The distance to the site's neighbours, gap between filled and empty levels and change in volume per atom shown here for 6 zirconium-doped crystals come from rVV10 calculations run in the unnamed code.

<table>
<tr><th>crystal</th><th>crystal structure</th><th>defect</th><th>mean distance to neighbours (Å)</th><th>gap between filled and empty levels (eV)</th><th>change in volume (%)</th></tr>
<tr><td>SnS2</td><td>CdI2 type</td><td>Zr-doped, cell of 27 atoms</td><td>2.616</td><td>0.668</td><td>0.3</td></tr>
<tr><td>WS2</td><td>P6_3/mmc</td><td>Zr-doped, cell of 24 atoms</td><td>2.527</td><td>0.000</td><td>2.2</td></tr>
<tr><td>HfS3</td><td>P2_1/m</td><td>Zr-doped, cell of 48 atoms</td><td>2.666</td><td>1.168</td><td>0.2</td></tr>
<tr><td>TiSnSeS3</td><td>P3m1</td><td>Zr-doped, cell of 36 atoms</td><td>2.647</td><td>0.043</td><td>1.1</td></tr>
<tr><td>MoSe2</td><td>P6_3/mmc</td><td>Zr-doped, cell of 24 atoms</td><td>2.660</td><td>0.000</td><td>2.0</td></tr>
<tr><td>SnSe2</td><td>CdI2 type</td><td>Zr-doped, cell of 27 atoms</td><td>2.751</td><td>0.000</td><td>−0.1</td></tr>
</table>

Crystals with a larger change in volume per atom mostly have a smaller distance to the site's neighbours. One exception is Zr-doped MoSe2: its change in volume per atom is larger than that of Zr-doped SnS2 (2.0 % against 0.3 %), yet its distance to the site's neighbours is larger (2.660 Å against 2.616 Å). With 2.751 Å, Zr-doped SnSe2 has the largest distance to the site's neighbours listed, while Zr-doped WS2 has the smallest at 2.527 Å.